**Maximum atomic spin moment and gap between filled and empty levels in a set of rhodium-doped crystals**

Using HSE06 in VASP, the maximum atomic spin moment and gap between filled and empty levels were calculated for 15 rhodium-doped crystals, and these values make up the table below. These calculations start from crystal structures which had been relaxed with r2SCAN beforehand.

| crystal | crystal structure | defect | max. spin moment of an atom (μB) | gap between filled and empty levels (eV) |
|---|---|---|---|---|
| RuSi | P2_13 | Rh-doped, cell of 32 atoms | 0.288 | 0.0 |
| GaN | wurtzite | Rh-doped, cell of 36 atoms | 1.368 | 0.0 |
| WO3 | P4/ncc | Rh-doped, cell of 32 atoms | 1.207 | 0.5 |
| Na2PdC2 | P-3m1 | Rh-doped, cell of 30 atoms | 0.789 | 0.8 |
| GaFe2AgTe4 | I-42m | Rh-doped, cell of 32 atoms | 3.483 | 1.1 |
| ZnTe | zinc blende | Rh-doped, cell of 32 atoms | 1.673 | 1.1 |
| LiTaO3 | R3c | Rh-doped, cell of 40 atoms | 1.122 | 1.3 |
| SrTiO3 | I4/mcm | Rh-doped, cell of 40 atoms | 0.669 | 1.4 |
| LiNbO3 | R3c | Rh-doped, cell of 40 atoms | 1.101 | 1.4 |
| ZnO | wurtzite | Rh-doped, cell of 36 atoms | 2.260 | 1.8 |
| TiO2 | I4_1/amd | Rh-doped, cell of 30 atoms | 0.720 | 1.9 |
| ZnS | wurtzite | Rh-doped, cell of 36 atoms | 1.915 | 2.1 |
| PbTiO3 | P4mm | Rh-doped, cell of 40 atoms | 0.840 | 2.2 |
| Si2N2O | Cmc2_1 | Rh-doped, cell of 30 atoms | 0.575 | 2.2 |
| MgO | rock salt | Rh-doped, cell of 54 atoms | 0.796 | 2.7 |

Knowing the maximum atomic spin moment of a crystal in this table does not give a clear indication of its gap between filled and empty levels. A useful comparison is between Rh-doped Na2PdC2 and Rh-doped MgO: their maximum atomic spin moment is very similar at 0.789 μB and 0.796 μB, while their gap between filled and empty levels is clearly different at 0.8 eV and 2.7 eV. The maximum atomic spin moment ranges from 0.288 μB for Rh-doped RuSi, which has the smallest maximum atomic spin moment, up to 3.483 μB for Rh-doped GaFe2AgTe4, which has the largest maximum atomic spin moment. If the table is split into the 3 crystals that contain zinc and the others, the mean maximum atomic spin moment is 1.949 μB for the first group and 1.080 μB for the second.